**Data on Debye temperature and bulk modulus for crystals of space group R3 that contain phosphorus**

Using tblite 0.8.0 at the GFN1-xTB level, we calculated the Debye temperature and bulk modulus of 7 crystals of space group R3 that contain phosphorus. The table summarizes the results.

```
crystal     elastic Debye temperature (K)  bulk modulus (GPa)
In7As6P                             174.9               54.54
In8AsP7                             260.0               66.66
AlGa7As6P2                          316.3               58.10
Al7As6P                             337.5               68.08
Al5InAsP5                           387.5               67.70
Al8AsP7                             450.0               65.68
B6PN5                              1558.6              317.50
```

A higher Debye temperature mostly goes with a higher bulk modulus. The trend does not hold for Al8AsP7 and Al7As6P. Although the Debye temperature of Al8AsP7 is higher (450.0 K versus 337.5 K), its bulk modulus, 65.68 GPa, is lower than that of Al7As6P, 68.08 GPa. At the extremes of bulk modulus lie B6PN5, with 317.50 GPa, and In7As6P, with 54.54 GPa. A mean bulk modulus of 64.89 GPa is found for the 4 crystals that contain aluminium, against 146.23 GPa for all others.